Using PBEsol as implemented in SIESTA, the formation energies of 15 crystals that contain cobalt were calculated. The results are shown below. The column for mean atomic mass needs no calculation, since it follows from the chemical formula.

```json
[
  {"crystal": "CoPd", "structure": "Cmmm", "formation energy (eV/atom)": 0.07, "mean atomic mass (u)": 82.7},
  {"crystal": "Nb5Co11", "structure": "P4mm", "formation energy (eV/atom)": -0.11, "mean atomic mass (u)": 69.5},
  {"crystal": "Co3Sn2S2", "structure": "R-3m", "formation energy (eV/atom)": -0.43, "mean atomic mass (u)": 68.3},
  {"crystal": "MgCo6Ge6", "structure": "P6/mmm", "formation energy (eV/atom)": -0.26, "mean atomic mass (u)": 62.6},
  {"crystal": "In2Co6CN", "structure": "Fm-3m", "formation energy (eV/atom)": -0.11, "mean atomic mass (u)": 60.9},
  {"crystal": "Co5NiCu2", "structure": "P4/mmm", "formation energy (eV/atom)": 0.10, "mean atomic mass (u)": 60.1},
  {"crystal": "TiCo2MoSi2", "structure": "Pmc2_1", "formation energy (eV/atom)": -0.76, "mean atomic mass (u)": 53.0},
  {"crystal": "Co2NiPdSi4", "structure": "P1", "formation energy (eV/atom)": -0.56, "mean atomic mass (u)": 49.4},
  {"crystal": "TiCoSi3Ge", "structure": "C2", "formation energy (eV/atom)": -0.28, "mean atomic mass (u)": 43.9},
  {"crystal": "SrYCoO4", "structure": "I4mm", "formation energy (eV/atom)": -2.60, "mean atomic mass (u)": 42.8},
  {"crystal": "Co2NiSi6", "structure": "P-3m1", "formation energy (eV/atom)": -0.54, "mean atomic mass (u)": 38.3},
  {"crystal": "CoNiB2", "structure": "P2_1/m", "formation energy (eV/atom)": -0.41, "mean atomic mass (u)": 34.8},
  {"crystal": "FeCoB2", "structure": "Imma", "formation energy (eV/atom)": -0.45, "mean atomic mass (u)": 34.1},
  {"crystal": "NaLi2Co3O6", "structure": "C2/m", "formation energy (eV/atom)": -1.54, "mean atomic mass (u)": 25.8},
  {"crystal": "Li2CoNiO4", "structure": "C2/m", "formation energy (eV/atom)": -1.53, "mean atomic mass (u)": 24.4}
]
```

The formation energy ranges from -2.60 eV/atom for SrYCoO4 to 0.10 eV/atom for Co5NiCu2. The formation energy and the mean atomic mass tend to rise together: a higher formation energy usually comes with a higher mean atomic mass. For CoNiB2 (formation energy -0.41 eV/atom, mean atomic mass 34.8 u) and TiCo2MoSi2 (formation energy -0.76 eV/atom, mean atomic mass 53.0 u), the tendency fails: the higher formation energy belongs to CoNiB2, yet its mean atomic mass is lower.